## Table of work function and surface energy for films with (111) faces

The table lists 10 films with (111) faces together with their work function and surface energy, calculated with PBEsol in VASP.

| crystal | crystal structure | film | work function (eV) | surface energy (J/m²) |
|---|---|---|---|---|
| Ta(111) | bcc | 4.7 Å | 3.8 | 3.0 |
| AuSn2(111) | fluorite | 15.4 Å | 4.1 | 0.5 |
| Sn(111) | fcc | 16.4 Å | 4.1 | 0.4 |
| PdSb2(111) | Pa-3 | 7.5 Å | 4.3 | 1.0 |
| TiH2(111) | fluorite | 12.6 Å | 4.3 | 1.5 |
| W(111) | bcc | 14.6 Å | 4.3 | 3.9 |
| Nb3Sn(111) | Cu3Au type | 7.2 Å | 4.6 | 1.8 |
| Cu3Au(111) | Cu3Au type | 6.4 Å | 5.1 | 1.4 |
| CuAu3(111) | Cu3Au type | 11.5 Å | 5.3 | 1.1 |
| Cs2GeI6(111) | Fm-3m | 19.6 Å | 5.5 | 0.1 |

The work function ranges from 3.8 eV for Ta(111) to 5.5 eV for Cs2GeI6(111). The work function gives no reliable indication of the surface energy in this set.